### Crystals of space group I-4m2 that contain ruthenium: basal-plane product of resistivity and mean free path, c-axis Drude plasma energy and lattice parameter a

The table lists the basal-plane product of resistivity and mean free path, c-axis Drude plasma energy and lattice parameter a of 8 crystals of space group I-4m2 that contain ruthenium, calculated with r2SCAN in the unnamed code. No calculation is needed for the mean atomic mass, since the formula determines it.

\begin{tabular}{lrrrr}
\hline
crystal & basal-plane product of resistivity and mean free path (×10⁻¹⁶ Ω m²) & mean atomic mass (u) & c-axis Drude plasma energy (eV) & a (Å) \\
\hline
AlCuRu2 & 8.7 & 73 & 3.8 & 3.79 \\
HfNiRuSi2 & 16.2 & 79 & 5.8 & 3.80 \\
HfPdRuSi2 & 16.5 & 88 & 6.1 & 3.92 \\
TiPtRuSi2 & 15.8 & 80 & 5.4 & 3.92 \\
HfPtRuSi2 & 16.8 & 106 & 6.1 & 3.95 \\
TaAl2Ru & 27.4 & 84 & 6.1 & 3.95 \\
ZrPtRuSi2 & 16.7 & 89 & 6.0 & 3.96 \\
NbAl2Ru & 26.4 & 62 & 5.7 & 3.97 \\
\hline
\end{tabular}

The lattice parameter a is largest for NbAl2Ru, at 3.97 Å, and smallest for AlCuRu2, at 3.79 Å. The lattice parameter a and the basal-plane product of resistivity and mean free path tend to rise together: a larger lattice parameter a usually comes with a larger basal-plane product of resistivity and mean free path. ZrPtRuSi2 and TaAl2Ru run counter to this tendency. The lattice parameter a of ZrPtRuSi2 (3.96 Å) exceeds that of TaAl2Ru (3.95 Å), whereas the basal-plane product of resistivity and mean free path of ZrPtRuSi2 (16.7 ×10⁻¹⁶ Ω m²) is smaller than that of TaAl2Ru (27.4 ×10⁻¹⁶ Ω m²). The lattice parameter a increases at every step of the series HfNiRuSi2 3.80 Å, HfPdRuSi2 3.92 Å, HfPtRuSi2 3.95 Å, where only one element changes down a group.